Computed lattice parameter a, formation energy and density of crystals of space group Pmm2 that contain selenium

We ran PET-MAD-S 1.6 calculations in UPET 0.3.1 on 13 crystals of space group Pmm2 that contain selenium, and the table shows the resulting lattice parameter a, formation energy and density. Unlike the other columns, the mean atomic mass comes straight from the formula rather than from the calculations.

```json
[
  {"crystal": "Ge4Te2SeS", "a (Å)": 3.9914, "mean atomic mass (u)": 82, "formation energy (eV/atom)": -0.0695, "density (g/cm³)": 5.5},
  {"crystal": "GeSnTeSe", "a (Å)": 4.1451, "mean atomic mass (u)": 99, "formation energy (eV/atom)": -0.1773, "density (g/cm³)": 5.7},
  {"crystal": "Hg4SeS3", "a (Å)": 4.2396, "mean atomic mass (u)": 122, "formation energy (eV/atom)": -0.2316, "density (g/cm³)": 7.5},
  {"crystal": "TiCdSeC", "a (Å)": 3.5195, "mean atomic mass (u)": 63, "formation energy (eV/atom)": -0.2465, "density (g/cm³)": 5.3},
  {"crystal": "TlCuSeS", "a (Å)": 4.0724, "mean atomic mass (u)": 95, "formation energy (eV/atom)": -0.3233, "density (g/cm³)": 6.6},
  {"crystal": "CsBiTeSe", "a (Å)": 4.7058, "mean atomic mass (u)": 137, "formation energy (eV/atom)": -0.6020, "density (g/cm³)": 4.5},
  {"crystal": "Cd4SeS3", "a (Å)": 4.1990, "mean atomic mass (u)": 78, "formation energy (eV/atom)": -0.8091, "density (g/cm³)": 5.0},
  {"crystal": "ZnCdSeS", "a (Å)": 4.0275, "mean atomic mass (u)": 72, "formation energy (eV/atom)": -0.8504, "density (g/cm³)": 5.0},
  {"crystal": "Zn4SeS3", "a (Å)": 3.8593, "mean atomic mass (u)": 55, "formation energy (eV/atom)": -0.9802, "density (g/cm³)": 4.5},
  {"crystal": "MgCdSeS", "a (Å)": 4.1719, "mean atomic mass (u)": 62, "formation energy (eV/atom)": -1.1805, "density (g/cm³)": 4.0},
  {"crystal": "CsLuTeSe", "a (Å)": 4.4421, "mean atomic mass (u)": 129, "formation energy (eV/atom)": -1.4686, "density (g/cm³)": 4.7},
  {"crystal": "CsLaTeSe", "a (Å)": 4.7776, "mean atomic mass (u)": 120, "formation energy (eV/atom)": -1.6165, "density (g/cm³)": 3.8},
  {"crystal": "Ba2ZrTiSe6", "a (Å)": 5.1686, "mean atomic mass (u)": 89, "formation energy (eV/atom)": -1.7900, "density (g/cm³)": 5.3}
]
```

Crystals with a higher mean atomic mass mostly have a larger lattice parameter a as well, although the trend is not strict. One exception to this is Ge4Te2SeS, which has a higher mean atomic mass than MgCdSeS (82 u against 62 u), yet its lattice parameter a of 3.9914 Å is smaller than the 4.1719 Å of MgCdSeS. The lattice parameter a ranges from 3.5195 Å for TiCdSeC up to 5.1686 Å for Ba2ZrTiSe6. Splitting the table helps here: the 3 crystals that contain caesium reach a mean lattice parameter a of 4.6418 Å, and the remaining ones 4.1394 Å. A clean trend appears in the series Zn4SeS3 3.8593 Å, Cd4SeS3 4.1990 Å, Hg4SeS3 4.2396 Å: as one element is exchanged for the next one down its group, the lattice parameter a goes up at each step.